The following values of the mean nearest-neighbour distance and density refer to 9 crystals of space group I-4m2 that contain lead and were obtained from PBEsol calculations performed with GPAW 26.7.0.

```
crystal    mean nearest-neighbour distance (Å)  density (g/cm³)
Hf2SiPbO8                                1.881            8.105
Si4PbC5                                  1.935            5.400
Si2Ge3Pb                                 2.473            5.478
Hg2PbSeS2                                2.627            7.027
Cd2PbSe3                                 2.689            5.918
SnPbSeS                                  2.909            6.973
GaPbBiTe4                                2.909            7.137
ScPbBiTe4                                2.989            6.907
InPbBiTe4                                2.997            7.266
```

The highest density in the table belongs to Hf2SiPbO8 (8.105 g/cm³), the lowest to Si4PbC5 (5.400 g/cm³). No consistent relation between the density and the mean nearest-neighbour distance can be seen in these data. Although the density of Si4PbC5 (5.400 g/cm³) is close to that of Si2Ge3Pb (5.478 g/cm³), their mean nearest-neighbour distance values, 1.935 Å and 2.473 Å, are distinctly different.